Maximum zone-centre phonon frequency without LO shift and formation energy for a set of crystals of space group I4/mmm

The maximum zone-centre phonon frequency without LO shift and formation energy in this table were calculated for 18 crystals of space group I4/mmm with r2SCAN. The calculations were run in the unnamed plane-wave code. The column for mean atomic mass needs no calculation, since it follows from the chemical formula.

```
crystal       max. phonon at Γ, no LO shift (cm⁻¹)  mean atomic mass (u)  formation energy (eV/atom)
Sc3Al2N5                                     817.9                    26                       -1.74
NbAl2Ni                                      344.8                    51                       -0.18
BaO2                                         909.0                    56                       -2.09
CaPd2P2                                      455.5                    63                       -0.93
Sr2Ti2Sb2OF2                                 471.1                    63                       -2.47
TiGe3                                        214.3                    66                        0.03
Sb2SeO2                                      420.1                    71                       -0.87
YAg2P2                                       282.5                    73                       -0.50
Ba2HfO4                                      544.1                    74                       -3.42
NbGa3                                        248.8                    76                       -0.35
Nb2W2C3                                      703.0                    84                       -0.23
InCo4Sn2Sb                                   234.3                    89                        0.55
InNiSn                                       187.7                    97                       -0.11
MoSn2                                        219.1                   111                        0.16
PtRhRu2                                      219.8                   125                        0.05
Ta2Mo3                                       266.5                   130                       -0.20
InAuSn                                       154.8                   144                       -0.03
Ta2PtRu                                      208.1                   165                       -0.52
```

Where the maximum zone-centre phonon frequency without LO shift is higher, the formation energy is mostly lower. NbAl2Ni goes against this trend. Its maximum zone-centre phonon frequency without LO shift is higher than that of Ta2PtRu, 344.8 cm⁻¹ against 208.1 cm⁻¹. Yet its formation energy is higher, -0.18 eV/atom against -0.52 eV/atom. Among the 4 crystals that contain oxygen, the maximum zone-centre phonon frequency without LO shift averages 586.1 cm⁻¹, while the others average 325.5 cm⁻¹.